# Calculated density of states near the Fermi level, formation energy and mean nearest-neighbour distance for crystals of space group P3m1

Listed below are 17 crystals of space group P3m1. Their density of states near the Fermi level, formation energy and mean nearest-neighbour distance were calculated in VASP with r2SCAN.

\begin{tabular}{lrrr}
\hline
crystal & DOS within 0.2 eV of the Fermi level (states/eV per atom) & formation energy (eV/atom) & mean nearest-neighbour distance (Å) \\
\hline
HfTiNbN3 & 0.367 & -1.7120 & 2.174 \\
HfNbCN & 0.148 & -1.2591 & 2.234 \\
MgCu3O4 & 0.923 & -1.1185 & 1.936 \\
HfNb3Al2C2 & 0.349 & -0.6831 & 2.366 \\
NbVC & 0.403 & -0.5515 & 2.092 \\
GaIn2Te2Se & 0.355 & -0.3722 & 2.968 \\
ZnCuTe2 & 0.488 & -0.2825 & 2.575 \\
AlIn2SbN2 & 0.189 & -0.2612 & 2.174 \\
In2SbP & 0.035 & -0.2378 & 2.633 \\
In2BAsP2 & 0.047 & 0.0391 & 2.295 \\
Ge2Sn & 0.038 & 0.0792 & 2.543 \\
Al2InBSb4 & 0.058 & 0.0825 & 2.563 \\
CuAgSnBi & 0.360 & 0.0928 & 2.711 \\
Ru2SiGe3 & 0.443 & 0.1643 & 2.431 \\
Si5C & 0.061 & 0.2646 & 2.129 \\
AlB3Sb2N2 & 0.177 & 0.2854 & 1.826 \\
NiSnN2 & 0.552 & 0.3684 & 2.006 \\
\hline
\end{tabular}

Formation energy is highest for NiSnN2 (0.3684 eV/atom) and lowest for HfTiNbN3 (-1.7120 eV/atom). No clear link between formation energy and density of states near the Fermi level appears here. Mean formation energy: -1.2181 eV/atom for the 3 crystals that contain hafnium, -0.1034 eV/atom for the rest.